For 6 crystals of space group P-1, the effective electron mass, lattice parameter b and volume per atom were calculated with PBE. The calculations were performed with SIESTA, and the results are collected in the table.

| crystal | electron mass (mₑ) | b (Å) | volume per atom (Å³) |
|---|---|---|---|
| Hf2SiSnO8 | 0.433 | 5.58 | 11.549 |
| KMoS2 | 0.605 | 7.01 | 20.001 |
| La4Sc3InO12 | 1.971 | 5.88 | 13.829 |
| La4ScIn3O12 | 0.528 | 5.99 | 14.387 |
| ZrSiGeSnO8 | 0.291 | 5.46 | 10.910 |
| MgGe2O5 | 0.287 | 5.60 | 10.732 |

The volume per atom ranges from 10.732 Å³ for MgGe2O5 to 20.001 Å³ for KMoS2. In general, a larger volume per atom is accompanied by a larger effective electron mass. One deviation from the trend is found when KMoS2 is compared with La4Sc3InO12: with a larger volume per atom (20.001 Å³ against 13.829 Å³), KMoS2 nevertheless has an effective electron mass that is smaller (0.605 mₑ against 1.971 mₑ).